The values below are calculated, not measured. They give the minimum direct gap and ionisation energy of 11 films with (110) faces, from LDA runs in GPAW 26.7.0. The atomic positions and cells had been relaxed with PBEsol before these runs.

\begin{tabular}{lrrrr}
\hline
crystal & crystal structure & film & minimum direct gap (eV) & ionisation energy (eV) \\
\hline
Pb2SeS(110) & P4mm & 18.4 Å & 0.78 & 4.545 \\
Ga2BiSb(110) & – & 9 Å, Sb at the surface & 0.29 & 4.627 \\
In5Sb2As3(110) & – & 11 Å, Sb at the surface & 0.31 & 4.673 \\
Rb2Tl3I5(110) & – & 15 Å, Rb at the surface & 2.19 & 4.701 \\
AlSb(110) & zinc blende & 8.7 Å & 1.19 & 5.074 \\
GaAgTe2(110) & I-42d & 6.7 Å & 0.94 & 5.466 \\
AlP(110) & zinc blende & 9.7 Å & 1.23 & 5.773 \\
Li3Cu2I5(110) & – & 10 Å, Cu at the surface & 1.50 & 5.991 \\
CdS(110) & zinc blende & 10.4 Å & 1.40 & 6.141 \\
LiInSe2(110) & I-42d & 8.4 Å & 1.74 & 6.188 \\
ZrSiO4(110) & – & 9 Å, O at the surface & 4.33 & 8.127 \\
\hline
\end{tabular}

The ionisation energy ranges from 4.545 eV for Pb2SeS(110) to 8.127 eV for ZrSiO4(110). As a rule, the ionisation energy is higher where the minimum direct gap is larger. The rule does not always hold.

Among the departures from this tendency is Rb2Tl3I5(110). Its minimum direct gap of 2.19 eV exceeds the 1.23 eV of AlP(110), whereas its ionisation energy (4.701 eV) is lower than the 5.773 eV found for AlP(110). Group the crystals that contain antimony. There are 3 of them, with a mean ionisation energy of 4.791 eV. The others average 5.867 eV.